For 13 films with (010) faces, the work function and mean nearest-neighbour distance are given in the following table. The values were obtained from calculations with PBEsol in the unnamed plane-wave code.

\begin{tabular}{lrrrr}
\hline
crystal & crystal structure & film & work function (eV) & mean nearest-neighbour distance (Å) \\
\hline
ZrTa(010) & Cmmm & 7.2 Å & 4.3 & 2.84 \\
MgZn2Al3(010) & – & 7 Å, Zn at the surface & 4.0 & 2.71 \\
Al2Cu(010) & Cmcm & 17.5 Å & 4.5 & 2.64 \\
NiSn(010) & Pnma & 9.5 Å & 4.6 & 2.52 \\
Ta2As3P(010) & Cm & 6.7 Å & 4.6 & 2.50 \\
TiPtSi(010) & Pnma & 9.4 Å & 4.7 & 2.45 \\
MnCrAs2(010) & Pmc2\_1 & 6.1 Å & 3.9 & 2.34 \\
Fe3NiSi2(010) & Amm2 & 7.8 Å & 4.8 & 2.33 \\
CoCuSi2(010) & Pmc2\_1 & 11.3 Å & 4.1 & 2.28 \\
FeAsSe(010) & P2\_1/c & 11.6 Å & 4.7 & 2.28 \\
Pd2PtP(010) & – & 7 Å, Pt at the surface & 5.3 & 2.24 \\
Hf2TiC3(010) & Cmmm & 6.8 Å & 4.3 & 2.22 \\
Nb2VWO8(010) & Cmm2 & 10.2 Å & 4.3 & 1.93 \\
\hline
\end{tabular}

Of all crystals in the table, ZrTa(010) has the largest mean nearest-neighbour distance, 2.84 Å, while Nb2VWO8(010) has the smallest mean nearest-neighbour distance, 1.93 Å. The work function does not follow the mean nearest-neighbour distance in any clear way for the crystals listed here. MnCrAs2(010) and Fe3NiSi2(010) have nearly the same mean nearest-neighbour distance, 2.34 Å and 2.33 Å, but clearly different values of work function: 3.9 eV for MnCrAs2(010) and 4.8 eV for Fe3NiSi2(010).